## The density, effective electron mass, mean nearest-neighbour distance and effective hole mass of crystals that contain zinc from calculations

In this section we compare 10 crystals that contain zinc. With PBE in VASP 6.6.1, we calculate their density, effective electron mass, mean nearest-neighbour distance and effective hole mass, which the table lists.

```
crystal                density (g/cm³)  electron mass (mₑ)  mean nearest-neighbour distance (Å)  hole mass (mₑ)
Ba3Zn3As2TeO14 (P321)              5.1                 0.4                                 1.94            3.76
ZnAl2O4 (Pnma)                     4.5                 0.3                                 1.87            1.64
Ca2ZnCdO4 (Pm)                     4.1                 0.3                                 2.12            1.35
Sc2ZnO4 (R3m)                      4.1                 0.8                                 2.04            1.03
Zn5Cd2SeS6 (R3m)                   4.4                 0.1                                 2.40            0.43
Zn8Se3S5 (P3m1)                    4.5                 0.1                                 2.38            0.40
Zn2GeSnN4 (Pc)                     6.1                 0.1                                 1.97            0.27
ZnCd5Se5S (Cm)                     5.2                 0.1                                 2.58            0.20
Zn3P2 (P4_2/nmc)                   4.5                 0.1                                 2.37            0.19
Zn3Cd4Te6Se (R3m)                  5.5                 0.1                                 2.72            0.18
```

The largest mean nearest-neighbour distance we find is that of Zn3Cd4Te6Se, 2.72 Å, and the smallest mean nearest-neighbour distance is that of ZnAl2O4, 1.87 Å. As a rule, the table shows a smaller effective hole mass for crystals whose mean nearest-neighbour distance is larger. Compared with Zn2GeSnN4, Ca2ZnCdO4 goes against the trend. It has a larger mean nearest-neighbour distance, 2.12 Å instead of 1.97 Å, and still its effective hole mass of 1.35 mₑ is larger than the 0.27 mₑ of Zn2GeSnN4. Ba3Zn3As2TeO14 and Zn2GeSnN4 have nearly the same mean nearest-neighbour distance (1.94 Å and 1.97 Å), but their effective hole masses differ clearly (3.76 mₑ and 0.27 mₑ).